The table below lists volume per atom, formation energy and Fermi velocity for 12 crystals that contain indium, calculated with AM05 in VASP.

```
crystal   structure  volume per atom (Å³)  formation energy (eV/atom)  mean Fermi velocity (×10⁵ m/s)
MnInNiSn      F-43m                  17.3                      0.3435                            4.09
In2Co        P4/mmm                  18.8                     -0.0169                            4.77
InPbTe2      P4/mmm                  31.9                     -0.2972                            5.55
InPbSe2      P4/mmm                  26.9                     -0.4519                            5.97
InPbS2       P4/mmm                  24.2                     -0.3978                            6.24
In2Rh        P4/mmm                  20.8                     -0.3172                            7.19
In2Ni        P4/mmm                  19.2                     -0.1125                            7.30
In2Ir        P4/mmm                  19.9                     -0.1015                            8.13
In2Pd        P4/mmm                  20.8                     -0.3628                            9.77
InCuSn         I4mm                  20.1                      0.0826                           10.82
In2Au     CdI2 type                  22.5                     -0.1114                           11.21
In2Cu        P4/mmm                  20.8                      0.0794                           11.59
```

The Fermi velocity of In2Cu is the highest in the set (11.59 ×10⁵ m/s), and that of MnInNiSn is the lowest (4.09 ×10⁵ m/s). There is no discernible trend of volume per atom with Fermi velocity among these entries.